Calculated values of the lattice parameter a and density are presented for 18 crystals with the rock-salt structure. The calculations were carried out with UPET 0.3.1 at the PET-OMat-S level.

| crystal | a (Å) | density (g/cm³) |
|---|---|---|
| LuSe | 5.637 | 9.4 |
| LuTe | 6.043 | 9.1 |
| LuS | 5.377 | 8.8 |
| ErAs | 5.772 | 8.4 |
| GdC | 5.135 | 8.3 |
| NdO | 5.046 | 8.3 |
| TbSe | 5.787 | 8.2 |
| ZrO | 4.604 | 7.3 |
| MoP | 4.957 | 6.9 |
| MnN | 4.063 | 6.8 |
| GaSb | 5.778 | 6.6 |
| SnTe | 6.405 | 6.2 |
| LaAs | 6.195 | 6.0 |
| TiGe | 5.195 | 5.7 |
| CoSi | 4.672 | 5.7 |
| NiSi | 4.743 | 5.4 |
| YP | 5.672 | 4.4 |
| RbBr | 7.022 | 3.2 |

The data provide no clear evidence of a correlation between the density and the lattice parameter a. Of the crystals considered, LuSe has the highest density, at 9.4 g/cm³, whereas RbBr has the lowest, at 3.2 g/cm³.